Table of densities of states near the Fermi level for crystals that contain platinum

For 8 crystals that contain platinum, densities of states near the Fermi level as calculated with PBE using CP2K. Prior structure relaxation: PBEsol. Unlike the other columns, mean atomic mass follows directly from the formula.

| crystal | structure | mean atomic mass (u) | DOS within 0.2 eV of the Fermi level (states/eV per atom) |
|---|---|---|---|
| Pt4Ru | Immm | 176 | 1.282 |
| Co2NiPtSi4 | Pm | 60 | 0.304 |
| CoPtSi4 | R-3m | 61 | 0.188 |
| AlAgPtRu | F-43m | 108 | 0.914 |
| TiNiPtRu | P4mm | 101 | 1.066 |
| Ti2PtMoSi4 | Pm | 62 | 0.453 |
| PtIr | Pmmn | 194 | 1.084 |
| PdPtGe2 | P2_1/m | 112 | 0.259 |

Density of states near the Fermi level is highest for Pt4Ru (1.282 states/eV per atom) and lowest for CoPtSi4 (0.188 states/eV per atom). On the whole, the higher the mean atomic mass, the higher the density of states near the Fermi level. Against the trend, PdPtGe2 has a higher mean atomic mass than TiNiPtRu, 112 u against 101 u, while its density of states near the Fermi level of 0.259 states/eV per atom is lower than the 1.066 states/eV per atom of TiNiPtRu.